# The maximum gap near the Fermi level and change in volume per atom of point defects in crystals that contain oxygen as calculated

Calculations with PBEsol in the unnamed code supply the maximum gap near the Fermi level and change in volume per atom of 13 point defects in crystals that contain oxygen, and the table collects the results.

| crystal | crystal structure | defect | max. gap near the Fermi level (eV) | change in volume (%) |
|---|---|---|---|---|
| Cu2O | Pn-3m | Na-doped, cell of 24 atoms | 0.6 | 2.591 |
| GdBi2ClO4 | P4/mmm | Te-doped, cell of 32 atoms | 0.7 | 2.166 |
| MgZn2O3 | P3m1 | Ga-doped, cell of 48 atoms | 0.8 | 0.596 |
| Na2BiSbO4 | C2 | Cl-doped, cell of 32 atoms | 1.2 | 5.427 |
| TiO2 | I4_1/amd | Pt-doped, cell of 30 atoms | 1.6 | 0.865 |
| BaTiO3 | R3m | Y-doped, cell of 35 atoms | 2.1 | -2.571 |
| SrCaO4 | C2 | Ba-doped, cell of 54 atoms | 3.0 | 1.058 |
| CaCdC2O6 | R-3 | Lu-doped, cell of 40 atoms | 3.2 | 1.165 |
| RbReO4 | I4_1/a | Tc-doped, cell of 48 atoms | 3.8 | -0.086 |
| LaAlO3 | R-3c | Sc-doped, cell of 40 atoms | 3.9 | -0.693 |
| BaWO4 | I4_1/a | Ca-doped, cell of 24 atoms | 4.5 | -5.484 |
| Al2O3 | Pbcn | Ce-doped, cell of 40 atoms | 4.6 | 5.233 |
| SiO2 | C2/c | Yb-doped, cell of 24 atoms | 4.8 | 12.845 |

The maximum gap near the Fermi level ranges from 0.6 eV for Na-doped Cu2O up to 4.8 eV for Yb-doped SiO2, so these two crystals mark the smallest and the largest maximum gap near the Fermi level in the table. In this table, the change in volume per atom and the maximum gap near the Fermi level show no clear relation to each other.